Using the unnamed code at the r2SCAN level, the Debye temperature, density and longitudinal speed of sound were computed for 10 crystals that contain antimony, and the table below reports them.

```
crystal	structure	elastic Debye temperature (K)	density (g/cm³)	longitudinal speed of sound (km/s)
AlIn3Sb3N	P3m1	178.83	5.5	3.62
Ga3InSb4	Amm2	244.70	5.5	4.01
GaIn3Sb2P2	Cmm2	258.61	5.2	4.29
In6SbAsP4	C222	270.34	5.1	4.50
GaInSbP	R3m	284.40	5.1	4.54
TaNbSb2	Imm2	276.21	10.1	4.55
GaIn5SbP5	P3m1	282.21	4.8	4.64
Al5Ga3Sb4As4	Cm	310.44	4.4	4.85
Ga2SbP	P-4m2	336.12	5.0	5.00
Al3In3SbAs2P3	Pm	328.24	4.4	5.17
```

For the 6 entries that contain phosphorus, the density averages 4.9 g/cm³, compared with 6.4 g/cm³ for all other entries. The two properties tend to move in opposite directions: where the density is higher, the longitudinal speed of sound is usually lower. The comparison between TaNbSb2 and GaIn3Sb2P2 departs from this pattern, since TaNbSb2 has the higher density, 10.1 g/cm³ against 5.2 g/cm³, while its longitudinal speed of sound is higher, 4.55 km/s against 4.29 km/s.